## Table of outward shift of the neighbours and defect formation energy for point defects in crystals that contain oxygen

The table lists outward shift of the neighbours and defect formation energy for 13 point defects in crystals that contain oxygen, calculated with PW91 in SIESTA 5.4.2.

```
crystal,crystal structure,defect,mean outward shift of neighbours (Å),defect formation energy (eV)
ZrHfO4,P-4m2,"O vacancy (next to 2 Zr), cell of 23 atoms",-0.07,6.0
HfSnO4,Cmmm,"O vacancy (next to 1 Hf and 2 Sn), cell of 23 atoms",-0.06,3.9
WMoO6,P4mm,"Mo-on-W antisite, cell of 32 atoms",0.00,1.0
SnO2,P4_2/mnm,"Sn vacancy, cell of 23 atoms",0.05,6.2
SrMoO4,I4_1/a,"Sr vacancy, cell of 23 atoms",0.10,11.2
Ba3ZrRu2O9,P6_3/mmc,"Ru vacancy, cell of 29 atoms",0.11,4.3
MgCO3,R-3c,"Mg vacancy, cell of 39 atoms",0.12,9.2
Mg2ZnCdO4,P3m1,"Cd vacancy, cell of 31 atoms",0.12,5.0
Ti3WO8,Cmmm,"Ti vacancy (site 1 of 2), cell of 23 atoms",0.13,3.9
MgZnO2,R-3m,"Zn vacancy, cell of 27 atoms",0.14,5.5
KNa2AuO2,Pnnm,"K vacancy, cell of 23 atoms",0.15,2.8
TiO2,P4_2/mnm,"Ti vacancy, cell of 23 atoms",0.21,5.0
LiPbIO,C2/m,"I vacancy, cell of 23 atoms",0.37,3.3
```

The table shows no clear relation between defect formation energy and outward shift of the neighbours.

Reference for defect energies: neutral defects, atoms exchanged with the pure elements.